Results for films with (110) faces that contain silicon: minimum direct gap, electron affinity and ionisation energy

We calculate minimum direct gap, electron affinity and ionisation energy for 7 films with (110) faces that contain silicon with PBEsol, running GPAW 26.7.0, and list the results below.

| crystal | crystal structure | film | minimum direct gap (eV) | electron affinity (eV) | ionisation energy (eV) |
|---|---|---|---|---|---|
| Sc2Si2O7(110) | C2/m | 10.1 Å | 4.3 | 3.0 | 7.229 |
| Si3SeO5(110) | – | 11 Å, Se at the surface | 2.6 | 4.0 | 6.487 |
| SiTe2(110) | I-42d | 11.1 Å | 1.0 | 4.5 | 5.461 |
| ZnSiAs2(110) | I-42d | 7.9 Å | 0.8 | 4.6 | 5.106 |
| SiC(110) | zinc blende | 20.0 Å, H-capped | 1.5 | 3.6 | 5.049 |
| Si(110) | diamond | 11.5 Å, H-capped | 0.8 | 3.8 | 4.640 |
| SiGe(110) | zinc blende | 15.7 Å, H-capped | 0.8 | 3.6 | 4.411 |

The ionisation energy and the minimum direct gap tend to rise together here: a higher ionisation energy usually comes with a larger minimum direct gap. SiTe2(110) and SiC(110) do not fit the tendency. With the higher ionisation energy (5.461 eV against 5.049 eV), SiTe2(110) still has the smaller minimum direct gap (1.0 eV against 1.5 eV). For the ionisation energy, Sc2Si2O7(110) leads the table with 7.229 eV, and SiGe(110) comes last with 4.411 eV.